Below are the mean nearest-neighbour distance, density and formation energy of 13 crystals of space group Cm, each calculated with PET-OMat-S+D3(BJ) using UPET.

```
crystal       mean nearest-neighbour distance (Å)  density (g/cm³)  formation energy (eV/atom)
In4Bi2Te8Se                                  2.93              7.1                     −0.2542
BiSbTe2S                                     2.90              6.9                     −0.2211
Sb6Te8Se                                     2.99              6.5                     −0.1395
Sb4Te3Se2S                                   2.88              6.2                     −0.1964
Zr2Hf3SeS9                                   2.55              5.5                     −1.6552
MgCd2HgTe2S2                                 2.62              5.5                     −0.5444
GaInAs2                                      2.51              5.4                     −0.2143
In4Se3S                                      2.62              5.3                     −0.5163
ScAl2GaIn2N6                                 1.97              5.2                     −0.8722
Ga3InSe4                                     2.50              5.2                     −0.5259
AlIn4Sb2P3                                   2.54              4.9                     −0.1383
Sc2Te2S                                      2.70              4.9                     −1.3154
Al3In3SbP5                                   2.42              4.0                     −0.2975
```

Of all entries, Sb6Te8Se shows the largest mean nearest-neighbour distance, 2.99 Å. At the other end is ScAl2GaIn2N6, with 1.97 Å. As a rule, the mean nearest-neighbour distance is larger where the density is higher, with some exceptions. GaInAs2 and Sc2Te2S do not fit the tendency. With 5.4 g/cm³ against 4.9 g/cm³, GaInAs2 has the higher density, while its mean nearest-neighbour distance of 2.51 Å is smaller than the 2.70 Å of Sc2Te2S. In4Se3S and ScAl2GaIn2N6 have nearly the same density (5.3 g/cm³ and 5.2 g/cm³), but clearly different mean nearest-neighbour distances: 2.62 Å and 1.97 Å.